# Values of density of states near the Fermi level, work function, mean nearest-neighbour distance and surface energy for films that contain cobalt

Each row holds one of 16 films that contain cobalt. The columns give density of states near the Fermi level, work function, mean nearest-neighbour distance and surface energy. The values come from calculations with PBE in VASP.

```
crystal         crystal structure    film  DOS within 0.2 eV of the Fermi level (states/eV per atom)  work function (eV)  mean nearest-neighbour distance (Å)  surface energy (J/m²)
YCo2B2(101)                I4/mmm  13.3 Å                                                        0.5                4.79                                2.141                   2.46
CoPdSeO(11-20)                R3m   7.9 Å                                                        0.7                4.97                                2.029                   0.39
CoIrSi4(11-20)               R-3m   3.9 Å                                                        0.5                4.84                                2.293                   1.40
FeCo2Pd(110)                 P4mm   7.5 Å                                                        1.0                4.61                                2.438                   1.97
CoGe(110)                    C2/m   3.6 Å                                                        1.0                4.56                                2.277                   1.40
TiCoAuMo(110)                P4mm   4.5 Å                                                        1.3                4.41                                2.478                   1.71
CoPt(10-10)                  R-3m   4.7 Å                                                        1.3                5.06                                2.479                   1.86
AlCo2Bi(001)                 P2_1  10.0 Å                                                        1.7                4.04                                2.421                   0.75
CoSb2(001)                 P2_1/c   8.8 Å                                                        0.8                4.58                                2.473                   0.79
Ta2Co(101)                 I4/mcm   3.9 Å                                                        1.3                4.12                                2.382                   2.74
Al3CoNiPt(110)               P4mm   6.1 Å                                                        0.6                4.82                                2.495                   1.63
Fe3CoNi2(010)                C2/m   7.2 Å                                                        1.1                4.60                                2.448                   2.35
Al4Co(10-11)                 R-3m   4.9 Å                                                        0.5                4.18                                2.465                   1.12
CoCu2(001)                 I4/mmm  22.5 Å                                                        0.9                4.54                                2.493                   1.49
CoPtO2(11-20)                R-3m   4.3 Å                                                        0.9                4.78                                1.888                   1.59
CoNiSiGe(001)              P2_1/m  11.9 Å                                                        0.6                4.42                                2.294                   1.60
```

Across this table, knowing the density of states near the Fermi level of a crystal says little about its surface energy. At 2.74 J/m², Ta2Co(101) has the highest surface energy in the table. At the other end stands CoPdSeO(11-20), with 0.39 J/m².